**Calculated lattice parameter a, band gap and formation energy for crystals of space group P4/mbm that contain oxygen**

This table collects 16 crystals of space group P4/mbm that contain oxygen. Their lattice parameter a, band gap and formation energy were calculated with Quantum ESPRESSO 7.5 at the PBEsol level. The mean atomic mass column needs no calculation of its own, since the formula fixes it. Measured band gaps are usually larger than those calculated with PBEsol.

| crystal | a (Å) | mean atomic mass (u) | band gap (eV) | formation energy (eV/atom) |
|---|---|---|---|---|
| SrNbO3 | 5.652 | 46 | 0.00 | −2.956 |
| Sr2RuSnO6 | 5.519 | 49 | 0.00 | −2.088 |
| Sr2MgWO6 | 5.525 | 48 | 0.00 | −2.666 |
| NaSbO3 | 5.426 | 39 | 0.69 | −1.536 |
| ZrTiPb2O6 | 5.652 | 65 | 1.40 | −2.458 |
| NaNbO3 | 5.482 | 33 | 1.66 | −2.569 |
| Sr2TaGaO6 | 5.510 | 52 | 1.71 | −2.850 |
| LiNbO3 | 5.360 | 30 | 1.76 | −2.549 |
| SrTiO3 | 5.505 | 37 | 1.85 | −3.275 |
| Sr2HfTiO6 | 5.590 | 50 | 2.01 | −3.371 |
| Sr2TiSnO6 | 5.576 | 44 | 2.04 | −2.798 |
| NaTaO3 | 5.489 | 50 | 2.31 | −2.708 |
| LiTaO3 | 5.370 | 47 | 2.40 | −2.687 |
| SrZrO3 | 5.740 | 45 | 3.26 | −3.384 |
| SrHfO3 | 5.713 | 63 | 3.68 | −3.468 |
| Sr2ZrHfO6 | 5.715 | 54 | 3.91 | −3.438 |

- As a rule of thumb for this set, the larger the band gap, the lower the formation energy, with some exceptions.
- One exception is LiNbO3. Its band gap is larger than that of SrNbO3 (1.76 eV against 0.00 eV), yet its formation energy is higher (−2.549 eV/atom against −2.956 eV/atom).
- The 3 crystals that contain hafnium have a mean band gap of 3.20 eV. The others average 1.47 eV.